**Computed density of states near the Fermi level and Fermi velocity for a set of crystals of three elements**

We start with 11 crystals of three elements. Their density of states near the Fermi level and Fermi velocity were calculated with LDA (VWN) in FLEUR, and the table shows the results. The structures themselves come from an earlier relaxation with r2SCAN, not from the method used for the properties. The column with the mean atomic mass follows from the formula alone, not from the calculations.

| crystal | structure | DOS within 0.2 eV of the Fermi level (states/eV per atom) | mean Fermi velocity (×10⁵ m/s) | mean atomic mass (u) |
|---|---|---|---|---|
| Si2GeC | P3m1 | 0.222 | 4.877 | 35 |
| MnCo2Ge | Heusler | 0.341 | 4.782 | 61 |
| TaW2Mo | Pmmm | 0.418 | 7.547 | 161 |
| GaAuTe2 | P-3m1 | 0.456 | 7.182 | 130 |
| TiCuO2 | R3m | 0.501 | 3.044 | 36 |
| HgCdTe2 | P4/mmm | 0.507 | 6.551 | 142 |
| LiCo2Ge | Heusler | 0.650 | 3.488 | 49 |
| TiVSi2 | Cmmm | 0.679 | 3.208 | 39 |
| TiVN2 | Pmm2 | 0.791 | 2.134 | 32 |
| V2GeC | C2/m | 0.879 | 3.118 | 47 |
| TiTaCu2 | P-6m2 | 1.023 | 2.663 | 89 |

If you sort the table by density of states near the Fermi level, you will find that a higher density of states near the Fermi level generally means a lower Fermi velocity. One exception is worth pointing out: TaW2Mo has a higher density of states near the Fermi level than Si2GeC (0.418 states/eV per atom against 0.222 states/eV per atom), but its Fermi velocity is higher, 7.547 ×10⁵ m/s compared with 4.877 ×10⁵ m/s. We see a further exception when GaAuTe2 is compared with MnCo2Ge. Here GaAuTe2 has the higher density of states near the Fermi level, 0.456 states/eV per atom against 0.341 states/eV per atom for MnCo2Ge. Its Fermi velocity, however, is higher: 7.182 ×10⁵ m/s for GaAuTe2 and 4.782 ×10⁵ m/s for MnCo2Ge. TiCuO2 and HgCdTe2 have nearly the same density of states near the Fermi level, 0.501 states/eV per atom and 0.507 states/eV per atom, but clearly different values of Fermi velocity: 3.044 ×10⁵ m/s and 6.551 ×10⁵ m/s. The Fermi velocity is highest for TaW2Mo (7.547 ×10⁵ m/s) and lowest for TiVN2 (2.134 ×10⁵ m/s). The mean Fermi velocity is 2.762 ×10⁵ m/s for the 4 crystals that contain titanium and 5.364 ×10⁵ m/s for all other crystals in the table.